Using Quantum ESPRESSO with PBEsol, we computed mean nearest-neighbour distance, electron affinity and ionisation energy for 13 films that contain nitrogen. The values follow.

| crystal | crystal structure | film | mean nearest-neighbour distance (Å) | electron affinity (eV) | ionisation energy (eV) |
|---|---|---|---|---|---|
| CdGeN2(11-20) | P3m1 | 4.9 Å | 1.90 | 5.12 | 5.37 |
| In2PN(11-20) | R3m | 5.7 Å | 2.22 | 4.60 | 5.03 |
| GaN(10-10) | wurtzite | 11.0 Å | 1.89 | 4.14 | 5.75 |
| AlN(110) | rock salt | 5.7 Å | 1.91 | 3.86 | 4.66 |
| Sc3In2N5(100) | C2/m | 9.3 Å | 2.09 | 3.56 | 3.71 |
| GaAl3N4(11-20) | P3m1 | 6.3 Å | 1.83 | 3.39 | 5.88 |
| Y2Sc3N5(010) | Immm | 9.3 Å | 2.22 | 3.27 | 3.34 |
| Sc2AlGaN4(110) | P4/mmm | 4.3 Å | 2.04 | 3.26 | 3.72 |
| ScN(110) | rock salt | 9.5 Å | 2.11 | 3.05 | 3.37 |
| YScInN3(110) | I4mm | 7.0 Å | 2.23 | 2.87 | 3.75 |
| Ba9GaIn2N9(0001) | – | 8 Å, In at the surface | 2.32 | 2.49 | 3.10 |
| BaSrNF(11-20) | R3m | 5.8 Å | 2.43 | 1.85 | 2.24 |
| Sr2IN(11-20) | R-3m | 4.0 Å | 2.61 | 1.84 | 2.92 |

Broadly, a crystal with a larger electron affinity also has a higher ionisation energy. An exception: In2PN(11-20) has the larger electron affinity (4.60 eV against 3.39 eV for GaAl3N4(11-20)) but a lower ionisation energy (5.03 eV against 5.88 eV). Y2Sc3N5(010) is another exception: its electron affinity is larger than that of YScInN3(110) (3.27 eV against 2.87 eV), yet its ionisation energy is lower (3.34 eV against 3.75 eV). Values of electron affinity run from 1.84 eV (Sr2IN(11-20)) up to 5.12 eV (CdGeN2(11-20)).